Calculated density, mean nearest-neighbour distance and density of states near the Fermi level of crystals that contain silicon

I ran PBE calculations in SIESTA for 10 crystals that contain silicon. The table gives the resulting density, mean nearest-neighbour distance and density of states near the Fermi level for each of them.

```
crystal        structure  density (g/cm³)  mean nearest-neighbour distance (Å)  DOS within 0.2 eV of the Fermi level (states/eV per atom)
Ti3SiO4             Imm2              4.6                                2.099                                                       0.43
SnGeSiC             P3m1              5.0                                2.133                                                       0.06
FeRuSi4             R-3m              5.2                                2.351                                                       0.57
CoSi2             I4/mmm              5.3                                2.361                                                       0.39
CoSi2             P6/mmm              5.1                                2.440                                                       1.02
CoWSi2            P4/mmm              9.8                                2.512                                                       0.76
Ti3VSi2Ge2            Pm              5.4                                2.515                                                       0.54
Pt4Si3Ge             R3m             12.4                                2.520                                                       0.22
Ta3Si5Ge              Cm              9.3                                2.695                                                       0.28
AuSiAs      half-Heusler              8.0                                2.721                                                       0.33
```

A larger mean nearest-neighbour distance tends to come with a higher density here, although the pattern is not strict. Among the exceptions I count AuSiAs and CoWSi2. Here the crystal with the larger mean nearest-neighbour distance, AuSiAs (2.721 Å against 2.512 Å), has the lower density (8.0 g/cm³ against 9.8 g/cm³). A similar mean nearest-neighbour distance does not guarantee a similar density. For CoWSi2 I get 2.512 Å and 9.8 g/cm³, for Ti3VSi2Ge2 2.515 Å and 5.4 g/cm³.